# Basal-plane thermal expansion coefficient at 300 K and entropy at 298 K of crystals of three elements

This screening covered 9 crystals of three elements. Their basal-plane thermal expansion coefficient at 300 K and entropy at 298 K were computed with PET-OMAD-S in UPET 0.3.1 and are collected in the table.

```
crystal,structure,basal-plane thermal expansion coefficient at 300 K (×10⁻⁶/K),entropy at 298 K (J/(K·mol of atoms))
YGaN2,P3m1,-0.2,22
InBN2,P-4m2,4.7,14
Ta2VN3,P-6m2,5.3,16
Zr2CN,P4/mmm,6.2,17
ScCuS2,P3m1,11.4,28
BaMg2P2,P-3m1,12.6,30
AlNiCu,P3m1,14.1,29
KMgSb,P4/nmm,24.5,40
KInSe2,I4/mcm,51.8,43
```

There is a general trend for the entropy at 298 K and the basal-plane thermal expansion coefficient at 300 K to rise together, although it does not hold for every crystal. The trend has exceptions. YGaN2 has a higher entropy at 298 K than Ta2VN3 (22 J/(K·mol of atoms) against 16 J/(K·mol of atoms)), yet its basal-plane thermal expansion coefficient at 300 K, -0.2 ×10⁻⁶/K, is smaller than that of Ta2VN3, 5.3 ×10⁻⁶/K. Averaged over the 4 crystals that contain nitrogen, the basal-plane thermal expansion coefficient at 300 K is 4.0 ×10⁻⁶/K. For the remaining crystals the mean is 22.9 ×10⁻⁶/K.